## Properties of crystals of space group Cm: densities

In the following table, 15 crystals of space group Cm are compared by their densities, as calculated with PBE in the unnamed code. Values of the mean atomic mass come from the chemical formula alone and are not outputs of the calculations.

```
crystal	mean atomic mass (u)	density (g/cm³)
GaP	50	4.01
Mg5Se	33	2.36
Sc3Al5N8	24	3.30
Mg2Si3N3	22	2.59
Al4W5Mo7	106	11.27
Sr3HfBi	130	5.56
B3O2	13	2.19
SiC	20	3.17
In5Bi7Te5Se7	134	6.98
Sb	122	5.75
Si3Bi2TeSe2	98	6.47
Si5N	26	2.56
Al8N7	21	3.07
ScAl3N4	23	3.26
Zr2S3	56	4.70
```

Values of the density extend from 11.27 g/cm³ in the case of Al4W5Mo7 to 2.19 g/cm³ in the case of B3O2. There is a general tendency for the density to be higher when the mean atomic mass is higher. Compared with SiC, Mg5Se has a higher mean atomic mass (33 u versus 20 u) but a lower density (2.36 g/cm³ versus 3.17 g/cm³), contrary to the general pattern. Despite heavier atoms, Mg5Se is less dense than SiC. Its volume per atom of 23.5 Å³, compared with 10.5 Å³ for SiC, accounts for this, since density is mean atomic mass over volume per atom.